Calculated maximum zone-centre phonon frequency without LO shift, minimum optical phonon frequency and bulk modulus of crystals of two elements

This table lists the maximum zone-centre phonon frequency without LO shift, minimum optical phonon frequency and bulk modulus of 8 crystals of two elements, which I calculated with r2SCAN in VASP 6.6.1.

```
crystal     structure  max. phonon at Γ, no LO shift (cm⁻¹)  min. optical phonon at Γ (cm⁻¹)  bulk modulus (GPa)
V2C         CdI2 type                                685.09                              218               239.0
Sn5C3           P-43m                                479.66                               76                90.1
TiSi             Cmcm                                460.58                              194               153.8
CoSi             C2/m                                442.52                              207               237.3
AcN          wurtzite                                387.99                               66                80.2
AlSb         wurtzite                                324.67                               50                55.7
Au2Pb     cubic Laves                                173.74                              -25                96.0
Ba2Si    antifluorite                                164.74                               79                22.7
```

Crystals with a higher bulk modulus mostly have a higher maximum zone-centre phonon frequency without LO shift as well. This does not hold for CoSi and Sn5C3: CoSi has the higher bulk modulus of the two, 237.3 GPa against 90.1 GPa, and still the lower maximum zone-centre phonon frequency without LO shift, 442.52 cm⁻¹ against 479.66 cm⁻¹. Au2Pb and AcN also go against the tendency. Au2Pb has the higher bulk modulus (96.0 GPa against 80.2 GPa), yet its maximum zone-centre phonon frequency without LO shift of 173.74 cm⁻¹ is lower than that of AcN, which is 387.99 cm⁻¹.

If a phonon frequency below is negative, read it as imaginary. The structure is then not stable in this form.